### Density of states near the Fermi level and work function for films that contain titanium

For 10 films that contain titanium, the table lists density of states near the Fermi level and work function as calculated at the PBE level in SIESTA 5.4.2. All structures used here had first been relaxed with PBEsol.

```
crystal         crystal structure    film  DOS within 0.2 eV of the Fermi level (states/eV per atom)  work function (eV)
Ti2AlGa(110)                 Pmmm   9.2 Å                                                      1.090               4.063
Ti2SnBrN3(110)             P4/mmm  10.8 Å                                                      0.403               4.266
Ti2S2O(11-20)               P-6m2   5.0 Å                                                      0.368               4.217
TiIrSi2(100)               Pmn2_1   7.8 Å                                                      0.562               4.525
TiAl2(100)                   Cmmm   5.9 Å                                                      0.683               3.893
TiGa3(100)                 I4/mmm   7.5 Å                                                      0.714               4.156
ZrTiVN3(11-20)               P3m1   6.1 Å                                                      0.510               2.834
TiCoCu2(110)                 P4mm   8.6 Å                                                      0.514               4.344
TiMo2(010)                 P2_1/m   4.4 Å                                                      1.423               4.012
Ti4CN(100)                  I-4m2   8.3 Å                                                      0.547               2.967
```

At the top end of work function is TiIrSi2(100) with 4.525 eV. At the bottom end is ZrTiVN3(11-20) with 2.834 eV. The density of states near the Fermi level and the work function do not follow each other in any clear way here.

Taking only the 3 crystals that contain nitrogen, the mean work function is 3.356 eV, compared with 4.173 eV for all other entries. With density of states near the Fermi level values of 0.510 states/eV per atom and 0.514 states/eV per atom, ZrTiVN3(11-20) and TiCoCu2(110) are almost equal in this respect, yet their work function differs clearly: 2.834 eV against 4.344 eV.